Results for crystals that contain rhodium: densities of states near the Fermi level

For 10 crystals that contain rhodium, the densities of states near the Fermi level were calculated with Quantum ESPRESSO 7.5 at the WC level. The results are given in the table. The geometries used were obtained from a preceding relaxation with PBEsol. The mean atomic mass was determined from the formula of each crystal, not from the calculations.

| crystal | mean atomic mass (u) | DOS within 0.2 eV of the Fermi level (states/eV per atom) |
|---|---|---|
| NiAg2Rh (P4/mmm) | 94.3 | 1.3 |
| Al2NiRh (P4/mmm) | 53.9 | 0.4 |
| Co2NiRh (P4/mmm) | 69.9 | 1.3 |
| CuRh (Pmmn) | 83.2 | 1.3 |
| Nb3Rh (Pm-3n) | 95.4 | 0.8 |
| CoRh2 (fluorite) | 88.3 | 1.8 |
| CoPtRhRu (P4mm) | 114.5 | 1.2 |
| NiCu2Rh2 (Immm) | 78.3 | 1.4 |
| RhRu (R-3m) | 102.0 | 1.1 |
| Sc3RhC4 (Immm) | 35.7 | 0.3 |

The extremes of the density of states near the Fermi level are given by CoRh2 with 1.8 states/eV per atom at the upper end and by Sc3RhC4 with 0.3 states/eV per atom at the lower end. No clear relation between the mean atomic mass and the density of states near the Fermi level is apparent in this table. The 3 crystals that contain cobalt have a mean density of states near the Fermi level of 1.4 states/eV per atom, while the mean for the others is 0.9 states/eV per atom.